For 11 crystals of space group I4mm that contain oxygen, the volume per atom and Debye temperature were computed at the SevenNet-0 level with SevenNet. The table gives the results.

```
crystal,volume per atom (Å³),elastic Debye temperature (K)
CaLaAlO4,12.316,549.63
SrTi2PbO6,12.951,361.50
BaLaAlO4,13.932,420.52
Sr3ZrRuO7,14.640,450.19
Sr3ZrOsO7,14.683,406.91
BaSrIrO4,15.115,298.33
Th4SeS3O4,18.361,303.34
Th4Se3SO4,19.042,277.80
Y4BrCl3O4,20.302,275.43
La4Sn3PbO4,23.990,173.74
La4SnPb3O4,24.875,161.89
```

La4SnPb3O4 reaches the largest volume per atom in the table (24.875 Å³), while CaLaAlO4 has the smallest (12.316 Å³). Crystals with a higher Debye temperature mostly have a smaller volume per atom.

Sr3ZrRuO7 and SrTi2PbO6 go against this tendency. Sr3ZrRuO7 has the higher Debye temperature (450.19 K against 361.50 K), yet its volume per atom, 14.640 Å³, is larger than that of SrTi2PbO6, 12.951 Å³. The mean volume per atom is 14.347 Å³ for the 4 crystals that contain strontium and 18.974 Å³ for the remaining ones.

Calculations of this kind do not show whether all of these crystals can be made. Some exist only on paper.